## Crystals that contain oxygen: volume per atom, maximum atomic spin moment and band gap

For 6 crystals that contain oxygen, the volume per atom, maximum atomic spin moment and band gap were calculated with the unnamed plane-wave code at the LDA+U level and are given in the table.

| crystal | structure | volume per atom (Å³) | max. spin moment of an atom (μB) | band gap (eV) |
|---|---|---|---|---|
| NiO | R-3m | 8.7 | 1.57 | 2.66 |
| CoNi2O4 | spinel | 9.6 | 2.29 | 0.00 |
| Al2CoO4 | spinel | 9.3 | 2.44 | 3.64 |
| V2CoO4 | spinel | 10.3 | 2.46 | 0.00 |
| Ga2CoO4 | spinel | 10.1 | 2.46 | 2.49 |
| Fe2CoO4 | spinel | 10.6 | 3.93 | 0.80 |

For most crystals in the table, a larger maximum atomic spin moment corresponds to a larger volume per atom. The trend is broken by Al2CoO4 and CoNi2O4. With 2.44 μB, Al2CoO4 has a larger maximum atomic spin moment than CoNi2O4 with 2.29 μB, but the volume per atom of Al2CoO4 (9.3 Å³) is smaller than that of CoNi2O4 (9.6 Å³). The largest maximum atomic spin moment in the table is that of Fe2CoO4, 3.93 μB, and the smallest is that of NiO, 1.57 μB.